### Crystals with the rutile structure: volume per atom and density

For this exercise I calculated the volume per atom and density of 15 crystals with the rutile structure with PBE, running VASP 6.6.1, and collected the results in the table below. The mean atomic mass column is taken from the formula, not from the calculations.

```
crystal  volume per atom (Å³)  mean atomic mass (u)  density (g/cm³)
Pb2Bi                   44.28                207.79            7.792
Cd2Au                   28.14                140.60            8.297
PtSe2                   22.41                117.67            8.719
Mo2Sn                   23.56                103.54            7.297
Cs2Cl                   63.82                100.42            2.613
BiS2                    27.87                 91.03            5.424
Cs2H                    53.88                 88.94            2.741
WS2                     18.59                 82.65            7.383
CdF2                    16.19                 50.14            5.142
Be2Te                   21.68                 48.54            3.718
Be2Cd                   17.06                 43.48            4.232
ZrB2                    14.66                 37.61            4.259
Ti2C                    13.23                 35.91            4.508
Mg2O                    14.35                 21.54            2.492
MgH2                    10.21                  8.77            1.427
```

The volume per atom ranges from 10.21 Å³ for MgH2 up to 63.82 Å³ for Cs2Cl. Crystals with a higher mean atomic mass mostly have a larger volume per atom as well. Among the exceptions I count PtSe2 and Cs2H. Here the crystal with the higher mean atomic mass, PtSe2 (117.67 u against 88.94 u), has the smaller volume per atom (22.41 Å³ against 53.88 Å³). Cd2Au and Cs2Cl likewise go against the trend. I get 140.60 u and 100.42 u for the mean atomic mass of Cd2Au and Cs2Cl, so Cd2Au has the higher mean atomic mass. Its volume per atom, however, is smaller: 28.14 Å³ for Cd2Au and 63.82 Å³ for Cs2Cl.